Point defects in crystals that contain antimony: distance to the site's neighbours and change in volume per atom

The distance to the site's neighbours and change in volume per atom in this table came from rev-vdW-DF2 calculations run in CP2K 2026.2, one for each of the 8 point defects in crystals that contain antimony.

```
crystal	crystal structure	defect	mean distance to neighbours (Å)	change in volume (%)
Mo6SbS8	R-3	6.25% Cl	2.566	1.04
In4Sb3As	P-43m	6.25% Sn	2.860	0.84
Al2In4Sb3P3	Cm	16.7% Ge	2.755	0.05
LiSn2SbO6	R3	In-doped, cell of 30 atoms	2.230	-0.40
Ga2In3Sb5	Cm	Zn-doped, cell of 30 atoms	2.684	-0.41
In4SbP3	P-43m	Ge-doped, cell of 32 atoms	2.610	-1.25
Ge2BiSbTe5	R3m	5% As	2.792	-1.38
SnSb2Te4	R-3m	25% P	2.760	-10.04
```

Of all the crystals, Mo6SbS8 with 6.25% Cl had the largest change in volume per atom, 1.04 %, and SnSb2Te4 with 25% P had the smallest change in volume per atom, -10.04 %. Here change in volume per atom did not follow distance to the site's neighbours in either direction in any clear way. For Al2In4Sb3P3 with 16.7% Ge and SnSb2Te4 with 25% P the distance to the site's neighbours was practically the same (2.755 Å and 2.760 Å), while the change in volume per atom was not, with 0.05 % for Al2In4Sb3P3 with 16.7% Ge and -10.04 % for SnSb2Te4 with 25% P.